For 14 crystals of space group Cm, effective hole mass and formation energy were calculated with PBE, using VASP. The atomic mass column is taken from the chemical formula alone.

```
crystal        mean atomic mass (u)  hole mass (mₑ)  formation energy (eV/atom)
Y2GaInN4                       52.3            0.59                      -0.723
Na4SiGeS5O                     30.7            1.32                      -1.118
NaLiSi4N6                      18.9            2.42                      -1.082
MgCd5S6                        64.9            0.37                      -0.765
Si7Ge3                         41.4            0.17                       0.015
Al5Sb2As2P                     55.9            0.33                      -0.351
Al6SbAs3P2                     47.5            0.29                      -0.461
Al8As7P                        48.2            0.24                      -0.504
ZrHfTiPb3O9                    72.2            0.76                      -2.465
Cs4Sb3AsP2                    103.4            0.54                      -0.396
Sc3AlO6                        25.8            2.53                      -3.301
Al2Ga4SbAs2P3                  58.1            0.18                      -0.368
Ga4TeSe2S                      74.6            0.35                      -0.382
Al5Ga2As6P                     53.9            0.20                      -0.464
```

Crystals with a higher formation energy mostly have a smaller effective hole mass. Al5Sb2As2P does not fit this trend. Its formation energy is higher than that of Al5Ga2As6P (-0.351 eV/atom against -0.464 eV/atom), yet its effective hole mass is larger (0.33 mₑ against 0.20 mₑ). Among the 3 crystals that contain oxygen, the mean effective hole mass is 1.54 mₑ. Among the others it is 0.52 mₑ. Of all crystals here, Sc3AlO6 has the largest effective hole mass and Si7Ge3 the smallest.

Calculations of this kind leave open whether all these crystals can be made. Some exist only on paper.